A computational survey of density and minimum optical phonon frequency in crystals that contain aluminium

Here I report calculated density and minimum optical phonon frequency for 14 crystals that contain aluminium. All values come from PBEsol calculations carried out in VASP.

```
crystal            density (g/cm³)  min. optical phonon at Γ (cm⁻¹)
TaAl3O7 (C222_1)              5.63                          -266.15
YScAl2O6 (I-42m)              4.88                          -236.32
HfAlW (P-6m2)                12.47                           -72.10
Al5Cu (P-3m1)                 3.59                            12.54
Sc5AlN6 (P4/mmm)              4.31                            22.51
Al4GaAs2P3 (R3m)              3.27                            55.35
Al2Ga3P4N (R3m)               3.62                            57.23
Nb3AlCu2 (P4/mmm)             7.93                            96.13
Lu2MgAl (Heusler)             7.42                           106.40
Al5W (P6_322)                 5.82                           115.75
ZrZn2Al (P4/mmm)              6.37                           128.42
Sc2AlN3 (I4/mmm)              4.24                           133.63
AlCu2Ag (F-43m)               8.07                           137.03
TiAl4Mo (Amm2)                4.59                           176.79
```

The minimum optical phonon frequency ranges from -266.15 cm⁻¹ for TaAl3O7 to 176.79 cm⁻¹ for TiAl4Mo. Within this table, the minimum optical phonon frequency and the density appear to be unrelated.

Negative entries in the table denote imaginary phonon frequencies, and where I find one, the structure is not stable in this form.